## Crystals of two elements, computed Fermi velocity and density of states near the Fermi level

The table lists Fermi velocity and density of states near the Fermi level for 19 crystals of two elements, calculated with revPBE in PySCF. Before this step, each structure was relaxed with PBEsol.

| crystal | structure | mean Fermi velocity (×10⁵ m/s) | DOS within 0.2 eV of the Fermi level (states/eV per atom) |
|---|---|---|---|
| SmS | rock salt | 2.053 | 0.6 |
| AgMo3 | P4/mmm | 3.540 | 0.9 |
| MoN | NiAs type | 3.609 | 0.8 |
| RuMo | WC type | 5.174 | 0.9 |
| CsRb3 | Fm-3m | 5.411 | 0.9 |
| HgS | rock salt | 5.549 | 0.4 |
| LaIn3 | Cu3Au type | 5.989 | 0.5 |
| MoP | NiAs type | 6.010 | 0.4 |
| ScS | rock salt | 7.545 | 0.5 |
| TaSi2 | I4/mmm | 7.684 | 0.3 |
| WMo | Cmmm | 7.842 | 0.5 |
| LaS | rock salt | 8.503 | 0.5 |
| LaO | rock salt | 8.512 | 0.4 |
| Al3Ir | Cu3Au type | 9.083 | 0.3 |
| YS | rock salt | 9.261 | 0.4 |
| TaC | rock salt | 9.803 | 0.3 |
| SiC | WC type | 10.835 | 0.3 |
| Cd3Au | Cu3Au type | 12.628 | 0.3 |
| SiGe | I-4m2 | 13.262 | 0.4 |

At the top of the Fermi velocity range is SiGe with 13.262 ×10⁵ m/s. At the bottom is SmS with 2.053 ×10⁵ m/s. In most pairs of crystals, the one with the higher Fermi velocity has the lower density of states near the Fermi level. Compare YS and TaSi2: Fermi velocity is 9.261 ×10⁵ m/s and 7.684 ×10⁵ m/s, density of states near the Fermi level is 0.4 states/eV per atom and 0.3 states/eV per atom. So YS has the higher Fermi velocity but the higher density of states near the Fermi level. Down the group, Fermi velocity does not change in one direction: ScS 7.545 ×10⁵ m/s, YS 9.261 ×10⁵ m/s, LaS 8.503 ×10⁵ m/s. The 3 crystals that contain silicon have a mean Fermi velocity of 10.594 ×10⁵ m/s. The others average 6.907 ×10⁵ m/s.